**Calculated densities of crystals of space group Cm that contain phosphorus**

The table below gives the densities of 14 crystals of space group Cm that contain phosphorus, calculated with PBE in VASP. I should add that the mean atomic mass comes from the formula, not from the calculations.

```
crystal      density (g/cm³)  mean atomic mass (u)
TaNbSbPS2                7.0                    82
In2AsP                   5.0                    84
Al3AsP2                  2.8                    36
GaIn5SbAs4P              5.2                    91
LiPSe2                   3.9                    49
Bi4P3Cl3                 5.9                   104
In4SbAs2P                5.2                    95
Na2P2Te3S3               3.2                    59
Li3PSeS3                 2.3                    28
AlIn3P2N2                5.0                    58
Al2In4Sb3P3              4.7                    81
GaIn3AsP3                4.7                    73
Ga4Sb4As3P5              4.7                    72
In3BAs2P2                5.0                    71
```

At 7.0 g/cm³, the density of TaNbSbPS2 is the highest in the table. That of Li3PSeS3, at 2.3 g/cm³, is the lowest. There is a general tendency for the density to be higher where the mean atomic mass is higher. An exception can be seen in Al2In4Sb3P3, whose mean atomic mass (81 u) is higher than that of AlIn3P2N2 (58 u), while its density (4.7 g/cm³) is lower than that of AlIn3P2N2 (5.0 g/cm³). Density is the mean atomic mass over the volume per atom. For Al2In4Sb3P3 the mean atomic mass is the larger, but so is the volume per atom, 28.9 Å³ against 19.1 Å³ for AlIn3P2N2, and the volume wins. That is why Al2In4Sb3P3 is the less dense crystal. Although the mean atomic mass of TaNbSbPS2 and that of Al2In4Sb3P3 are almost equal, at 82 u and 81 u, their density differs clearly: 7.0 g/cm³ against 4.7 g/cm³. Averaged over the 5 crystals that contain antimony, the density is 5.4 g/cm³. For the remaining crystals it is 4.2 g/cm³.